I calculated the mean nearest-neighbour distance and density for 16 crystals that contain oxygen with PET-OMat-S, using UPET 0.3.1, and list the results below. Unlike the other columns, the mean atomic mass is fixed by the formula.

| crystal | structure | mean atomic mass (u) | mean nearest-neighbour distance (Å) | density (g/cm³) |
|---|---|---|---|---|
| FePO4 | P6_422 | 25.1 | 1.60 | 2.533 |
| Si3SnO8 | R3m | 27.6 | 1.64 | 2.316 |
| Y2Si2O7 | P2_1/m | 31.5 | 1.74 | 3.956 |
| ZrSiO4 | P2_1/c | 30.6 | 1.84 | 4.927 |
| CaHfAl2O6 | Imm2 | 36.9 | 1.95 | 6.005 |
| GaFeO3 | R-3 | 34.7 | 1.96 | 5.587 |
| MgCuO3 | R-3 | 27.2 | 1.96 | 4.474 |
| NbFeSn2O6 | Pmm2 | 48.2 | 1.98 | 5.565 |
| Ti2NbMoO8 | C222 | 34.4 | 1.99 | 4.429 |
| TiNbO4 | I-4m2 | 34.1 | 2.01 | 4.404 |
| Sc3GaO6 | R3 | 30.1 | 2.03 | 4.343 |
| MgZn3Cd2O6 | Cm | 45.1 | 2.03 | 5.435 |
| Ag2SiPbO4 | P-6m2 | 64.4 | 2.05 | 6.609 |
| ZnIn4NiO8 | F-43m | 50.8 | 2.10 | 6.372 |
| SrRuO3 | Imma | 47.3 | 2.10 | 6.323 |
| BaSrZrHfO6 | P4mm | 59.1 | 2.25 | 6.683 |

As a rule, a higher mean atomic mass goes with a larger mean nearest-neighbour distance in this table, with some exceptions. CaHfAl2O6 and Sc3GaO6 go against this: CaHfAl2O6 has the higher mean atomic mass of the two (36.9 u against 30.1 u), yet its mean nearest-neighbour distance is smaller (1.95 Å against 2.03 Å). The mean nearest-neighbour distance ranges from 1.60 Å for FePO4 to 2.25 Å for BaSrZrHfO6.